### Crystals that contain copper: density of states near the Fermi level and density

For 11 crystals that contain copper, density of states near the Fermi level and density were calculated with PBE+D3 using CP2K 2026.2. The results are given below.

| crystal | structure | DOS within 0.2 eV of the Fermi level (states/eV per atom) | density (g/cm³) |
|---|---|---|---|
| MgCuPBr | P4/mmm | 0.580 | 4.392 |
| AlCuAsI | R3m | 0.382 | 5.119 |
| NaInCu2O4 | Amm2 | 0.232 | 5.655 |
| CuBiS2 | Amm2 | 0.249 | 6.945 |
| Cu3AsP2Cl2 | Fmm2 | 0.472 | 4.117 |
| AlCuTe2 | Amm2 | 0.247 | 5.746 |
| AlCuAsBr | R3m | 0.451 | 4.714 |
| LaCuSb2 | P4/nmm | 0.307 | 7.460 |
| SrCuPbO3 | Imm2 | 0.131 | 7.384 |
| CuPS2 | Amm2 | 0.318 | 4.191 |
| InCuAg2 | Pmn2_1 | 0.296 | 9.585 |

Crystals with a higher density tend to have a lower density of states near the Fermi level. The tendency does not hold for LaCuSb2 compared with NaInCu2O4. With density values of 7.460 g/cm³ and 5.655 g/cm³, their densities of states near the Fermi level are 0.307 states/eV per atom and 0.232 states/eV per atom, so the density of states near the Fermi level of LaCuSb2 is higher. Of all entries, MgCuPBr shows the highest density of states near the Fermi level (0.580 states/eV per atom) and SrCuPbO3 the lowest (0.131 states/eV per atom).